## Table of phonon-limited resistivity at 300 K, Drude plasma energy and density of states near the Fermi level for crystals that contain magnesium

For 13 crystals that contain magnesium, we calculated the phonon-limited resistivity at 300 K, Drude plasma energy and density of states near the Fermi level with r2SCAN, using the unnamed code. The results are collected in the table below.

```json
[
  {"crystal": "Sr3MgO (Pm-3m)", "resistivity from phonons at 300 K (μΩ cm)": 43.0, "Drude plasma energy (eV)": 3.11, "DOS within 0.2 eV of the Fermi level (states/eV per atom)": 0.700},
  {"crystal": "MgScCu2 (Heusler)", "resistivity from phonons at 300 K (μΩ cm)": 13.6, "Drude plasma energy (eV)": 5.76, "DOS within 0.2 eV of the Fermi level (states/eV per atom)": 0.605},
  {"crystal": "Y3Mg2Sn (P-3m1)", "resistivity from phonons at 300 K (μΩ cm)": 45.3, "Drude plasma energy (eV)": 2.47, "DOS within 0.2 eV of the Fermi level (states/eV per atom)": 0.604},
  {"crystal": "CaMg3 (Fm-3m)", "resistivity from phonons at 300 K (μΩ cm)": 12.3, "Drude plasma energy (eV)": 5.01, "DOS within 0.2 eV of the Fermi level (states/eV per atom)": 0.530},
  {"crystal": "SrMg2AlIn (I4mm)", "resistivity from phonons at 300 K (μΩ cm)": 17.6, "Drude plasma energy (eV)": 4.85, "DOS within 0.2 eV of the Fermi level (states/eV per atom)": 0.515},
  {"crystal": "Lu3MgO (Pm-3m)", "resistivity from phonons at 300 K (μΩ cm)": 35.5, "Drude plasma energy (eV)": 3.42, "DOS within 0.2 eV of the Fermi level (states/eV per atom)": 0.472},
  {"crystal": "LaMg3 (Fm-3m)", "resistivity from phonons at 300 K (μΩ cm)": 19.9, "Drude plasma energy (eV)": 4.15, "DOS within 0.2 eV of the Fermi level (states/eV per atom)": 0.461},
  {"crystal": "Y3MgO (Pm-3m)", "resistivity from phonons at 300 K (μΩ cm)": 29.2, "Drude plasma energy (eV)": 2.99, "DOS within 0.2 eV of the Fermi level (states/eV per atom)": 0.452},
  {"crystal": "YMg3 (Fm-3m)", "resistivity from phonons at 300 K (μΩ cm)": 13.6, "Drude plasma energy (eV)": 4.70, "DOS within 0.2 eV of the Fermi level (states/eV per atom)": 0.426},
  {"crystal": "LiMg (CsCl type)", "resistivity from phonons at 300 K (μΩ cm)": 6.3, "Drude plasma energy (eV)": 7.28, "DOS within 0.2 eV of the Fermi level (states/eV per atom)": 0.389},
  {"crystal": "MgAgSn (half-Heusler)", "resistivity from phonons at 300 K (μΩ cm)": 7.7, "Drude plasma energy (eV)": 6.74, "DOS within 0.2 eV of the Fermi level (states/eV per atom)": 0.346},
  {"crystal": "BaMgIn3 (I-4m2)", "resistivity from phonons at 300 K (μΩ cm)": 29.0, "Drude plasma energy (eV)": 3.97, "DOS within 0.2 eV of the Fermi level (states/eV per atom)": 0.310},
  {"crystal": "SrMg2InGe (I4mm)", "resistivity from phonons at 300 K (μΩ cm)": 16.5, "Drude plasma energy (eV)": 4.12, "DOS within 0.2 eV of the Fermi level (states/eV per atom)": 0.243}
]
```

The Drude plasma energy is highest for LiMg (7.28 eV) and lowest for Y3Mg2Sn (2.47 eV). Crystals with a higher phonon-limited resistivity at 300 K tend to have a lower Drude plasma energy, though not necessarily without exceptions. Sr3MgO and Y3MgO run against this pattern. Sr3MgO has the higher phonon-limited resistivity at 300 K (43.0 μΩ cm vs. 29.2 μΩ cm), and still its Drude plasma energy, 3.11 eV, is higher than the 2.99 eV found for Y3MgO. Splitting the table, we find a mean Drude plasma energy of 3.17 eV for the 3 crystals that contain oxygen and of 4.91 eV for all others.